For 9 crystals with the antifluorite structure, the Young's modulus and density of states near the Fermi level were computed at the PBEsol level with VASP. The results are collected in the table.

```
crystal	Young's modulus (GPa)	DOS within 0.2 eV of the Fermi level (states/eV per atom)
Al2Pt	114.02	0.390
Al2Ru	117.02	0.417
Ti2Pt	82.13	1.018
Ir2Sb	187.60	0.327
Rh2Sb	154.70	0.409
Ga2Hg	9.33	0.352
Al2Pd	99.89	0.383
In2Ni	105.34	0.438
Ag2Sn	8.53	0.385
```

Among the crystals listed, Ir2Sb has the highest Young's modulus, at 187.60 GPa, and Ag2Sn the lowest, at 8.53 GPa. Within this set of crystals, the density of states near the Fermi level shows no evident dependence on the Young's modulus.